This section reports calculated formation energy and effective electron mass for 10 crystals of three elements. All values come from HSE06 calculations carried out in the unnamed code.

```
crystal            formation energy (eV/atom)  electron mass (mₑ)
CuInS2 (P-4m2)                        -0.6427               0.150
Ga3In5Sb8 (I-4m2)                     -0.2211               0.022
MnCoF6 (R-3)                          -2.5001               2.157
KInSe2 (R-3m)                         -0.9666               0.162
TeSeO6 (R-3)                          -0.4133               0.549
MgZnS2 (P3m1)                         -1.2619               0.222
GaIn4N5 (R-3m)                         0.2485               0.120
Mg2VO3 (C2/m)                         -2.7010               0.378
CaSiF6 (Fm-3m)                        -3.6703               0.626
Sr3PbO4 (Pm-3m)                       -2.2959               0.331
```

On balance, a larger effective electron mass goes with a lower formation energy in this set. One departure from the trend involves TeSeO6 and MgZnS2. The effective electron mass is 0.549 mₑ for TeSeO6 and 0.222 mₑ for MgZnS2, whereas the formation energy is -0.4133 eV/atom and -1.2619 eV/atom respectively, so the formation energy of TeSeO6 is higher despite its larger effective electron mass. Of the crystals listed, GaIn4N5 has the highest formation energy, at 0.2485 eV/atom, and CaSiF6 the lowest formation energy, at -3.6703 eV/atom. Averaged over the 4 crystals that contain indium, the formation energy is -0.3955 eV/atom. For the remaining crystals the average is -2.1404 eV/atom.